This table gives calculated values of formation energy and density for 15 crystals of two elements. The calculations were done with PBEsol in GPAW 26.7.0. Only the mean atomic mass column was not calculated in this way: it is taken from the formula.

```
crystal  structure  formation energy (eV/atom)  mean atomic mass (u)  density (g/cm³)
Ti2N      I4_1/amd                       −1.44                 36.58            4.909
Al2Cu         C2/m                       −0.07                 39.17            4.527
FeSi        P6/mmm                       −0.39                 41.97            5.464
CdP4        P2_1/c                       −0.08                 47.26            3.911
AlGa          R-3m                        0.02                 48.35            4.731
HfH2      fluorite                       −0.57                 60.17           11.654
CoCu          Imma                        0.16                 61.24            9.281
CuGe2       I4/mcm                        0.10                 69.60            7.358
SiSb       WC type                        0.55                 74.92            5.882
Ga3Ag     P6_3/mmc                        0.04                 79.26            7.489
Ge5Sn         P2/m                        0.03                 80.31            5.378
CoAg2     fluorite                        0.78                 91.56            8.855
NbCd2         Fddd                        0.38                105.91            8.668
Bi3As5         R3m                        0.02                125.19            7.943
Ca3Au8       Im-3m                       −0.50                154.18           11.717
```

- There is a tendency here: the higher the mean atomic mass, the higher the density. It does not hold for every pair.
- Not every pair follows this. The density of Ge5Sn (5.378 g/cm³) is lower than that of HfH2 (11.654 g/cm³), even though Ge5Sn has a higher mean atomic mass, 80.31 u against 60.17 u.
- Why is Ge5Sn less dense than HfH2 when its atoms are heavier? Its volume per atom is 24.8 Å³, against 8.6 Å³ for HfH2. Density is the mean atomic mass divided by the volume per atom, so the extra room more than makes up for the extra mass.
- Of the crystals in the table, Ca3Au8 has the highest density, at 11.717 g/cm³, and CdP4 has the lowest, at 3.911 g/cm³.